## Computed minimum direct gaps across crystals of space group Pmm2 that contain oxygen

We ran PBE calculations in SIESTA for 8 crystals of space group Pmm2 that contain oxygen, and the table shows the resulting minimum direct gaps. The structures used here were relaxed beforehand with r2SCAN. Mean atomic masses are taken from the formulas and are not part of the calculated output.

```
crystal,mean atomic mass (u),minimum direct gap (eV)
ZrTi2Pb3O9,63.50,2.32
Ta2O5,63.13,2.64
Ba2HfTiO6,59.70,2.68
Ba2TiSnO6,53.72,2.32
TaNbO5,50.55,2.49
BaSrZr2O6,50.34,3.48
BaSrZrTiO6,46.00,2.85
Mg3Zn2Cd3O8,41.81,1.14
```

At the upper end of the minimum direct gap range is BaSrZr2O6, with 3.48 eV. At the lower end is Mg3Zn2Cd3O8, with 1.14 eV. For these crystals, mean atomic mass and minimum direct gap vary largely independently of each other. The mean minimum direct gap is 2.83 eV for the 4 crystals that contain barium and 2.15 eV for all the others. TaNbO5 and BaSrZr2O6 have nearly the same mean atomic mass (50.55 u and 50.34 u), but their minimum direct gaps clearly differ: 2.49 eV against 3.48 eV.